Scope: 7 crystals that contain tin. Quantities: net spin moment per atom and band gap on the k-point mesh. Method: r2SCAN, run in VASP. Structures: relaxed in advance with PBE+U, not with the method used for these values. A gap below 0.1 eV counts as zero.

```
crystal	net moment per atom (μB)	gap on the k-point mesh (eV)
NaFeSnO4 (Pmc2_1)	0.00	1.1
K2Fe2Sn2O7 (P-1)	0.00	2.2
Rb2Ni3SnF12 (R-3m)	0.11	2.1
K2Fe3SnF12 (C2/m)	0.22	0.0
NiSnOF5 (C2/m)	0.38	0.9
Cr4Sn2O9F2 (C2/m)	0.47	0.0
MnCrSnO6 (P4_2nm)	0.56	0.3
```

Sorting by band gap on the k-point mesh shows a tendency: a larger band gap on the k-point mesh is usually paired with a smaller net spin moment per atom. Compare MnCrSnO6 and K2Fe3SnF12. The band gap on the k-point mesh is 0.3 eV for MnCrSnO6 and 0.0 eV for K2Fe3SnF12, and the net spin moment per atom is 0.56 μB for MnCrSnO6 and 0.22 μB for K2Fe3SnF12. The crystal with the larger band gap on the k-point mesh thus has the larger net spin moment per atom, against the tendency. Averaged over the 3 crystals that contain iron, the net spin moment per atom is 0.07 μB. Over the remaining crystals it is 0.38 μB.